For 6 crystals that contain germanium I have computed the mean nearest-neighbour distance and band gap with rev-vdW-DF2, using VASP 6.6.1. The results are collected in the table below.

| crystal | structure | mean nearest-neighbour distance (Å) | band gap (eV) |
|---|---|---|---|
| CuGeSeS | Pmn2_1 | 2.327 | 0.00 |
| GeI2 | CdI2 type | 3.018 | 1.90 |
| Ge2SnPbTe5 | P3m1 | 2.968 | 0.00 |
| ZrZnGe2O5 | P3m1 | 2.035 | 0.29 |
| Si8GeC7 | P3m1 | 1.924 | 0.00 |
| Ge2Bi3SbTe8 | Cm | 3.011 | 0.30 |

A larger mean nearest-neighbour distance goes, in most cases, with a larger band gap. A counterexample: Ge2SnPbTe5 (mean nearest-neighbour distance 2.968 Å, band gap 0.00 eV) and ZrZnGe2O5 (mean nearest-neighbour distance 2.035 Å, band gap 0.29 eV). The mean nearest-neighbour distance of Ge2SnPbTe5 is larger, yet its band gap is smaller. Similar mean nearest-neighbour distances do not imply similar band gaps, as GeI2 and Ge2Bi3SbTe8 show: 3.018 Å and 3.011 Å in mean nearest-neighbour distance, but 1.90 eV and 0.30 eV in band gap.